I used SevenNet 0.13.0 with SevenNet-0 to calculate the surface energy and mean nearest-neighbour distance of 13 films that contain oxygen, and the table lists the results.

| crystal | crystal structure | film | surface energy (J/m²) | mean nearest-neighbour distance (Å) |
|---|---|---|---|---|
| ZrHfO4(110) | I4_1/a | 5.4 Å | 1.464 | 2.075 |
| LuTaO4(010) | C2/c | 16.3 Å | 1.264 | 1.953 |
| KLaHf2O6(100) | I-42m | 11.4 Å | 1.017 | 2.134 |
| VO2(001) | P4_2/mnm | 5.7 Å | 0.970 | 1.784 |
| HfGeO4(001) | I4_1/a | 5.2 Å | 0.866 | 1.848 |
| ScGa2InO6(10-10) | P-3m1 | 8.6 Å | 0.856 | 1.965 |
| MgSnO3(001) | C2/m | 6.0 Å | 0.837 | 1.989 |
| GeSnO4(010) | Cmmm | 6.6 Å | 0.811 | 1.945 |
| Zn2SiO4(010) | Pbam | 9.4 Å | 0.804 | 1.853 |
| Li2ScInO4(100) | I-4m2 | 4.2 Å | 0.679 | 2.111 |
| VCrO4(110) | I4_1md | 4.6 Å | 0.633 | 1.807 |
| ZnCdO2(11-20) | P3m1 | 10.1 Å | 0.561 | 2.012 |
| Ga2O3(100) | C2/m | 11.9 Å | 0.454 | 1.886 |

In this table, the mean nearest-neighbour distance and the surface energy show no clear relation to each other. With a mean nearest-neighbour distance of 1.953 Å, LuTaO4(010) is close to ScGa2InO6(10-10) at 1.965 Å. Their surface energies, 1.264 J/m² and 0.856 J/m², are clearly different.